We have now completed MACE-MPA-0 calculations in MACE 0.3.16 for 12 gallium-doped crystals that contain nitrogen, and the table below gives the resulting distance to the site's neighbours, substitution energy and change in volume per atom for each of them.

| crystal | crystal structure | defect | mean distance to neighbours (Å) | substitution energy (eV) | change in volume (%) |
|---|---|---|---|---|---|
| Hf3Si3N8 | C2 | Ga-doped, cell of 28 atoms | 2.0450 | 1.17 | 2.6 |
| BN | zinc blende | Ga-doped, cell of 54 atoms | 1.7850 | 4.58 | 2.6 |
| CaCN2 | R-3m | Ga-doped, cell of 32 atoms | 1.7276 | 3.51 | 2.5 |
| SiGeN2O | P2_1 | Ga-doped, cell of 30 atoms | 1.8863 | 2.69 | 1.9 |
| Si5GeN8 | I-4 | Ga-doped, cell of 28 atoms | 1.9342 | 2.21 | 1.6 |
| AlN | rock salt | Ga-doped, cell of 54 atoms | 2.0601 | 2.97 | 0.9 |
| ScAlN2 | P-3m1 | Ga-doped, cell of 48 atoms | 2.1298 | 2.35 | 0.5 |
| Si3Ge3N8 | Cc | Ga-doped, cell of 28 atoms | 1.8995 | 0.07 | 0.4 |
| Si2GeN4 | P1 | Ga-doped, cell of 28 atoms | 1.8924 | 0.32 | 0.3 |
| SiGe5N8 | I-4 | Ga-doped, cell of 28 atoms | 1.9332 | 0.03 | -0.1 |
| Ge2SiN4 | I-42d | Ga-doped, cell of 28 atoms | 1.9301 | -0.01 | -0.2 |
| InN | wurtzite | Ga-doped, cell of 36 atoms | 2.0101 | -0.88 | -1.8 |

The substitution energy ranges from -0.88 eV for Ga-doped InN up to 4.58 eV for Ga-doped BN. There is a general tendency for the substitution energy to be higher where the change in volume per atom is larger, even if not every crystal follows it. Against this trend, Ga-doped Hf3Si3N8 combines a larger change in volume per atom than Ga-doped AlN (2.6 % versus 0.9 %) with a substitution energy that is lower (1.17 eV versus 2.97 eV). The 7 crystals that contain silicon have a mean substitution energy of 0.93 eV, against 2.51 eV for the remaining ones.

Defect energies are reported for neutral defects, with atoms exchanged against the pure elements.